Computed volume per atom, elastic constant C44 and shear modulus for crystals of four elements

The following table holds volume per atom, elastic constant C44 and shear modulus of 12 crystals of four elements, as computed with SevenNet-l3i5 in SevenNet.

\begin{tabular}{lrrr}
\hline
crystal & volume per atom (Å³) & C44 (GPa) & shear modulus (GPa) \\
\hline
Ga6Sb3As2P (P31m) & 26.00 & 21.51 & 23.9 \\
CdFeIrPb (P4mm) & 17.87 & 18.58 & 17.3 \\
LuYBi2O6 (P3m1) & 14.56 & 52.93 & 33.1 \\
Cd4SiSnO8 (F-43m) & 13.41 & 36.89 & 32.5 \\
Co2NiIrGe2 (P-4m2) & 13.21 & 10.54 & 28.7 \\
Ba2TiMnO6 (Fm-3m) & 12.87 & 105.72 & 90.6 \\
ZrAl2PbO6 (P-3m1) & 12.64 & 78.14 & 49.1 \\
Al4Fe2CoRh (P4/mmm) & 12.32 & 120.24 & 98.2 \\
MgGaHC (P4/mmm) & 10.64 & 39.87 & 37.0 \\
Ta3VCN3 (P3m1) & 10.55 & 113.71 & 144.4 \\
Y3Al4GaO12 (R3) & 10.33 & 83.33 & 86.9 \\
MgZnGe2O6 (R3) & 10.22 & 47.17 & 70.5 \\
\hline
\end{tabular}

The volume per atom spans from 10.22 Å³ for MgZnGe2O6 to 26.00 Å³ for Ga6Sb3As2P. The shear modulus and the volume per atom tend to move in opposite directions: a higher shear modulus usually comes with a smaller volume per atom. Not every pair follows the pattern. For Ba2TiMnO6 and MgGaHC, the shear moduli are 90.6 GPa and 37.0 GPa, so Ba2TiMnO6 has the higher shear modulus, yet the volumes per atom are 12.87 Å³ and 10.64 Å³, and the volume per atom of Ba2TiMnO6 is the larger one.